# Computed band gaps of crystals of space group R3m

Using VASP 6.6.1 and r2SCAN+SOC, we determined the band gaps of 8 crystals of space group R3m. The table summarizes these results. The crystal structures had been relaxed with PBEsol before these calculations. The mean atomic mass was not a result of the calculations but followed from the chemical formula.

| crystal | band gap (eV) | mean atomic mass (u) |
|---|---|---|
| Bi3Sb5 | 0.000 | 154 |
| Sn5Bi3 | 0.000 | 153 |
| Bi3As5 | 0.000 | 125 |
| GePb2C | 0.000 | 125 |
| Li3SbTe3S | 0.577 | 70 |
| Li3VTe3S | 0.888 | 61 |
| GaInN2 | 0.559 | 53 |
| SnSiO3 | 1.533 | 39 |

The mean atomic mass tended to fall as the band gap rose. Against this tendency, the band gap of Li3SbTe3S (0.577 eV) exceeded that of GaInN2 (0.559 eV), while the mean atomic mass of Li3SbTe3S, at 70 u, was higher than that of GaInN2, at 53 u.